**Basal-plane Drude plasma energy, mean nearest-neighbour distance and density of crystals that contain copper**

The following table gives calculated basal-plane Drude plasma energy, mean nearest-neighbour distance and density for 10 crystals that contain copper. The calculations used PBEsol and were carried out with the unnamed code.

```
crystal    structure  basal-plane Drude plasma energy (eV)  mean nearest-neighbour distance (Å)  density (g/cm³)
CuSn3         P4/mmm                                  9.47                               2.9424             7.86
InCuAg2       I4/mmm                                  8.59                               2.8339             9.97
In2Cu         P4/mmm                                  8.02                               2.7231             7.83
Cu2Ru         I4/mmm                                  7.51                               2.5311            10.41
CuAuPd2Sn       P3m1                                  6.56                               2.5974            11.24
ZrCu          P4/nmm                                  5.26                               2.6816             7.63
TiAl2Cu         P3m1                                  4.15                               2.6578             4.62
AlCuPd2       P4/mmm                                  4.10                               2.6196             9.40
TiCuRhW         P4mm                                  3.97                               2.5951            11.71
TiCu2Mo         P4mm                                  3.58                               2.5875             8.25
```

Crystals with a higher basal-plane Drude plasma energy tend to have a larger mean nearest-neighbour distance as well, although the relation is not strict. Cu2Ru and AlCuPd2 run against the tendency: with a basal-plane Drude plasma energy of 7.51 eV against 4.10 eV, Cu2Ru has the higher basal-plane Drude plasma energy, whereas its mean nearest-neighbour distance, 2.5311 Å against 2.6196 Å, is smaller. Of the crystals listed, CuSn3 has the highest basal-plane Drude plasma energy (9.47 eV) and TiCu2Mo the lowest (3.58 eV).